Point defects in crystals that contain tellurium compared by maximum shift of a host atom, outward shift of the neighbours and defect formation energy

We calculated the maximum shift of a host atom, outward shift of the neighbours and defect formation energy of 13 point defects in crystals that contain tellurium with PBEsol, running the calculations in VASP 6.6.1. The table gathers the results.

```
crystal,crystal structure,defect,max. shift of a host atom (Å),mean outward shift of neighbours (Å),defect formation energy (eV)
TaTeF2,P4/mmm,"F vacancy, cell of 31 atoms",0.766,-0.766,4.511
Ti5Te4,I4/m,"Ti-on-Te antisite, cell of 27 atoms",0.173,-0.080,4.452
RuTe2,Pa-3,"Te vacancy, cell of 23 atoms",0.294,0.005,4.052
MgZn5Te3S3,P3m1,"Zn-on-Te antisite (site 1 of 3), cell of 36 atoms",0.239,-0.110,3.277
Cd5Te3Se2,Cm,"Cd-on-Te antisite (site 3 of 3), cell of 30 atoms",0.982,-0.115,2.764
Cd4Te2SeS,Pmm2,"S vacancy, cell of 31 atoms",0.848,-0.201,2.561
ReMoTe2S2,Imm2,"Re vacancy, cell of 23 atoms",0.187,-0.122,2.390
HgCdTe2,P3m1,"Te vacancy (next to 3 Cd and 1 Hg), cell of 35 atoms",3.827,-0.648,1.814
InBi2SbTe6,–,"Te vacancy (site 4 of 6), sheet, cell of 19 atoms",0.369,-0.120,1.749
PtTeSe,P3m1,"Se-on-Pt antisite, cell of 27 atoms",0.209,0.167,1.440
Te2Se7,P1,"Te vacancy (site 1 of 2), cell of 35 atoms",0.252,-0.115,1.181
ZnCd2HgTe4,P3m1,"Cd-on-Zn antisite, cell of 32 atoms",0.131,0.123,-0.085
Al8Te4SeS3,–,"Se-on-Te antisite (site 1 of 2), sheet, cell of 32 atoms",0.089,-0.066,-0.979
```

Sort the rows by outward shift of the neighbours and the maximum shift of a host atom mostly drops as you go, so a larger outward shift of the neighbours usually means a smaller maximum shift of a host atom. Not every pair follows this rule. The Te vacancy in RuTe2 has a larger outward shift of the neighbours than the Re vacancy in ReMoTe2S2 (0.005 Å against −0.122 Å), yet its maximum shift of a host atom is larger: 0.294 Å against 0.187 Å.

Start by finding the ends of the range. The Te vacancy in HgCdTe2 has the largest maximum shift of a host atom in the table, 3.827 Å, and the Se-on-Te antisite in Al8Te4SeS3 has the smallest maximum shift of a host atom, 0.089 Å. Averaged over the 4 crystals that contain cadmium, the maximum shift of a host atom is 1.447 Å, compared with 0.286 Å for the remaining crystals. These are neutral defects. Their energies are for exchanging atoms with the pure elements.